### Mean nearest-neighbour distance and density of selected crystals of three elements

The mean nearest-neighbour distance and density of 14 crystals of three elements were calculated with PBE, using VASP, and are collected in the table. The mean atomic mass is fixed by the formula and is not an output of the calculations.

| crystal | mean nearest-neighbour distance (Å) | density (g/cm³) | mean atomic mass (u) |
|---|---|---|---|
| TaNbN2 (P-6m2) | 2.23 | 11.456 | 75.5 |
| NaBiTe2 (P3m1) | 2.97 | 4.815 | 121.8 |
| Al6C3N2 (R-3m) | 1.91 | 2.990 | 20.5 |
| Na2NiO6 (R-3) | 1.70 | 3.364 | 22.3 |
| CdPtPb (half-Heusler) | 2.87 | 11.724 | 171.6 |
| Nb2GeSn (P3m1) | 2.84 | 7.503 | 94.3 |
| Mn5NiO8 (R-3m) | 1.99 | 4.950 | 33.0 |
| Zn2CdS3 (R3) | 2.39 | 4.258 | 56.6 |
| BaEuAl8 (Cmmm) | 2.80 | 3.733 | 50.5 |
| Ge4SnTe5 (I4/mmm) | 2.98 | 6.112 | 104.7 |
| AlGa6N7 (C2/m) | 2.10 | 6.734 | 38.8 |
| GeCO4 (P4/nbm) | 1.54 | 5.080 | 24.8 |
| AlCuS2 (R3m) | 2.25 | 3.374 | 38.7 |
| AlBSb2 (P3m1) | 2.41 | 4.844 | 70.3 |

At 2.98 Å, the mean nearest-neighbour distance of Ge4SnTe5 is the largest in the table. That of GeCO4, 1.54 Å, is the smallest. On the whole, the mean nearest-neighbour distance is larger where the mean atomic mass is higher. TaNbN2 and BaEuAl8 go against this: TaNbN2 has the higher mean atomic mass (75.5 u against 50.5 u), yet its mean nearest-neighbour distance is smaller (2.23 Å against 2.80 Å).